Calculated values of maximum atomic spin moment, mean nearest-neighbour distance and density of states near the Fermi level for 12 films that contain copper are collected in the table. All calculations used PBEsol and were run in Quantum ESPRESSO 7.5.

```
crystal          crystal structure                     film  max. spin moment of an atom (μB)  mean nearest-neighbour distance (Å)  DOS within 0.2 eV of the Fermi level (states/eV per atom)
Cu3SeO2(101)                     –   8 Å, Se at the surface                              0.27                                 1.97                                                       0.47
Co2NiCu3(11-20)                  –   7 Å, Ni at the surface                              1.67                                 2.37                                                       1.02
AlCoCuW(110)                  P4mm                    3.9 Å                              0.93                                 2.40                                                       0.86
NiCu(110)                     C2/m                    9.5 Å                              0.52                                 2.40                                                       1.20
Ni3Cu2(110)                 I4/mmm                    7.0 Å                              0.64                                 2.41                                                       1.41
Co2Cu3(001)                   Immm                   12.2 Å                              1.67                                 2.41                                                       0.97
AlCo2Cu3(11-20)                  –   7 Å, Al at the surface                              1.51                                 2.41                                                       0.83
Al2CoCu(110)                P4/mmm                    8.0 Å                              0.21                                 2.43                                                       0.54
Ni2Cu(110)                       –   7 Å, Cu at the surface                              0.62                                 2.45                                                       1.22
CoCuRu(001)                      –  11 Å, Ru at the surface                              0.17                                 2.45                                                       1.04
CoCu2(001)                  I4/mmm                   11.0 Å                              1.67                                 2.45                                                       0.90
Co2Cu5(0001)                     –  14 Å, Co at the surface                              1.83                                 2.50                                                       0.74
```

Among these crystals, the maximum atomic spin moment is largest for Co2Cu5(0001) (1.83 μB) and smallest for CoCuRu(001) (0.17 μB). Between the mean nearest-neighbour distance and the maximum atomic spin moment of these crystals there is no clear connection. With a mean nearest-neighbour distance of 2.41 Å, Co2Cu3(001) nearly matches Al2CoCu(110) at 2.43 Å, yet the maximum atomic spin moment differs markedly, 1.67 μB against 0.21 μB.